We start with 11 crystals of three elements. Their minimum direct gaps were calculated with HSE06 in the unnamed code, and the table shows the results. Before these calculations, the structures had been relaxed with another method, r2SCAN. Unlike the other columns, the mean atomic mass needs no calculation of this kind, since it is fixed by the formula.

```
crystal   structure  minimum direct gap (eV)  mean atomic mass (u)
ReTeS         F-43m                    1.158                 115.3
AlIn2As3       Imm2                    1.098                  80.2
MgSn2O3        P3m1                    2.258                  51.6
LuAlO3         R-3c                    6.969                  50.0
BaTiO3         Amm2                    4.185                  46.6
CaCdO2       P4/nmm                    3.117                  46.1
LaAlO3         R-3c                    5.376                  42.8
NaIO3          P6_3                    5.630                  39.6
LiIO3          P6_3                    5.329                  36.4
CdSO4          Cmcm                    5.633                  34.7
ScAlO3         R-3c                    5.782                  24.0
```

A larger minimum direct gap and a lower mean atomic mass tend to go together in these crystals, even if not every crystal fits the pattern. Not every pair follows this pattern. Compare LuAlO3 and LiIO3: LuAlO3 has the larger minimum direct gap, 6.969 eV to 5.329 eV, and still its mean atomic mass, 50.0 u, is higher than the 36.4 u of LiIO3.